**Computed density, Debye temperature and estimated Vickers hardness of crystals of three elements**

We run PET-MAD-S 1.6+D3(BJ) calculations in UPET on 10 crystals of three elements and collect their density, Debye temperature and estimated Vickers hardness in the table below.

```
crystal	density (g/cm³)	elastic Debye temperature (K)	estimated Vickers hardness (GPa)
GaIn4As5 (Imm2)	5.593	246.63	4.2
Si3Ge3N8 (R-3m)	5.521	983.97	32.1
AlIn4Sb5 (R3m)	5.463	207.75	3.3
AlIn4As5 (R3m)	5.323	249.71	4.1
In3AsP2 (Cm)	5.080	265.97	4.3
Al4GaAs5 (Cm)	4.066	367.71	6.1
Al4SbAs3 (Amm2)	3.907	347.31	5.4
B2PN (P-4m2)	3.243	1278.01	31.1
Al5As3P2 (Imm2)	3.239	433.86	6.5
B2PN (Pmc2_1)	3.212	1274.29	30.9
```

The table shows a clear tendency. Crystals whose Debye temperature is higher mostly have an estimated Vickers hardness that is higher too. Compare AlIn4As5 with GaIn4As5. With 249.71 K against 246.63 K, AlIn4As5 has the higher Debye temperature, yet its estimated Vickers hardness of 4.1 GPa comes out lower than the 4.2 GPa we find for GaIn4As5. If we scan the Debye temperature column, B2PN (P-4m2) comes out on top and AlIn4Sb5 ends up at the bottom. Among these crystals, 3 contain nitrogen. Their Debye temperature averages 1178.76 K, compared with 302.71 K for the others.